The following table covers 10 films with (010) faces and gives their surface energy and mean nearest-neighbour distance as calculated with PET-OMAD-S in UPET 0.3.1.

| crystal | crystal structure | film | surface energy (J/m²) | mean nearest-neighbour distance (Å) |
|---|---|---|---|---|
| Pb4Te2SeS(010) | C2/m | 11.0 Å | 0.467 | 2.938 |
| BaAl2In2(010) | Imm2 | 4.7 Å | 0.658 | 2.879 |
| HfSi(010) | Pnma | 7.5 Å | 2.016 | 2.541 |
| Ga3SbAs2(010) | Imm2 | 18.5 Å | 0.650 | 2.482 |
| TiSi(010) | Pnma | 7.2 Å | 2.147 | 2.450 |
| TiWAsP(010) | Imm2 | 8.3 Å | 2.310 | 2.440 |
| ZnCd2SeS2(010) | Imm2 | 12.2 Å | 0.431 | 2.393 |
| PtSi(010) | Pnma | 9.0 Å | 1.691 | 2.382 |
| GaInN2(010) | Cm | 6.7 Å | 1.477 | 1.945 |
| SnSiO4(010) | Cmmm | 9.7 Å | 1.348 | 1.847 |

We see no clear trend linking the surface energy to the mean nearest-neighbour distance in these data.